Calculated band gaps of crystals of three elements

The band gaps of 9 crystals of three elements were calculated with LDA. The program was Quantum ESPRESSO 7.5. The results are in the table. Before these calculations, the structures had been relaxed with PBE+D3(BJ). The mean atomic mass was worked out from the formula. It is not a result of the calculations.

```
crystal  structure  band gap (eV)  mean atomic mass (u)
SbSI          Pnma          1.441                  93.6
ZnSnO2        P4mm          1.427                  54.0
GeSiC2         R3m          1.001                  31.2
W2SeS3         R3m          0.773                  90.5
W3MoSe8      P-6m2          0.760                 106.6
B2PN          Cmm2          0.455                  16.7
HfSnS4        P2/m          0.000                  70.9
NbW3S8        Pmm2          0.000                  75.1
TiSeS          R3m          0.000                  53.0
```

The mean atomic mass and the band gap show no clear relation in this table. A similar mean atomic mass does not mean a similar band gap. ZnSnO2 and TiSeS show this. Their mean atomic mass values are 54.0 u and 53.0 u. Their band gap values are 1.427 eV and 0.000 eV.